Computed Young's modulus, lattice parameter a and bulk modulus for crystals of space group F-43m that contain oxygen

The table lists the Young's modulus, lattice parameter a and bulk modulus of 11 crystals of space group F-43m that contain oxygen, calculated with rigid-ion Morse in LAMMPS.

```
crystal     Young's modulus (GPa)  a (Å)  bulk modulus (GPa)
GeSnO4                       57.1  8.398                  93
SnSiO4                       64.9  8.147                  97
BaSrZrSnO6                  240.8  8.274                 166
CaCr4CoO8                   125.8  8.616                 171
BaSrZrTiO6                  231.2  8.130                 171
CaMgCr4O8                   124.6  8.618                 172
Mg4SiGeO8                   228.8  8.254                 174
BaSrZrGeO6                  244.3  8.032                 187
ZnCr4CoO8                   202.5  8.373                 188
MgCr4NiO8                   194.9  8.384                 188
MgZnAl4O8                   222.6  8.062                 219
```

The Young's modulus and the lattice parameter a tend to move in opposite directions across the table. The tendency does not hold for BaSrZrSnO6 and MgZnAl4O8: the Young's modulus of BaSrZrSnO6 is higher (240.8 GPa against 222.6 GPa), but its lattice parameter a, 8.274 Å, is larger than that of MgZnAl4O8, 8.062 Å.

Among the crystals, 4 contain chromium. Their mean lattice parameter a is 8.498 Å, that of the others 8.185 Å. In the table, the largest lattice parameter a belongs to CaMgCr4O8 (8.618 Å) and the smallest lattice parameter a to BaSrZrGeO6 (8.032 Å).